# A look at density, mean nearest-neighbour distance and lattice parameter b across crystals of space group F222

We calculated density, mean nearest-neighbour distance and lattice parameter b for 12 crystals of space group F222 with PET-OMAD-S, using UPET, and put the results in the table below.

```
crystal,density (g/cm³),mean nearest-neighbour distance (Å),b (Å)
TiNbSi2Ge2,6.35,2.5744,8.44
HfTiSi2Ge2,7.56,2.6275,8.53
CdHgAs4,6.76,2.5294,11.28
GeSn5,7.26,2.9211,8.05
ScNbSn4,7.95,2.9179,9.40
CdHgP4,5.54,2.3331,10.84
ScTaPb4,12.25,2.9737,9.71
TiVGe4,7.25,2.5793,8.41
TaNbSi4,7.44,2.5478,8.32
TiVSi2Ge2,5.94,2.5324,8.25
TiTaSi2Ge2,8.00,2.5686,8.44
TiMoSi4,5.25,2.5037,8.14
```

The range of density runs from 5.25 g/cm³ for TiMoSi4 up to 12.25 g/cm³ for ScTaPb4. There's a general trend here: the higher the density, the larger the mean nearest-neighbour distance, more or less. It doesn't hold for TiTaSi2Ge2 compared with GeSn5. Its density is higher (8.00 g/cm³ against 7.26 g/cm³), yet its mean nearest-neighbour distance, at 2.5686 Å, is smaller than that of GeSn5, at 2.9211 Å. Compare TaNbSi4 with TiNbSi2Ge2 as well: TaNbSi4 has a higher density, 7.44 g/cm³ against 6.35 g/cm³, and still its mean nearest-neighbour distance of 2.5478 Å is smaller than the 2.5744 Å we get for TiNbSi2Ge2. If you split off the 3 crystals that contain tantalum, their average density is 9.23 g/cm³, compared with 6.65 g/cm³ for the others. Look at TiVSi2Ge2 5.94 g/cm³, TiNbSi2Ge2 6.35 g/cm³, TiTaSi2Ge2 8.00 g/cm³. Only one element changes, going down the group, and density goes up steadily.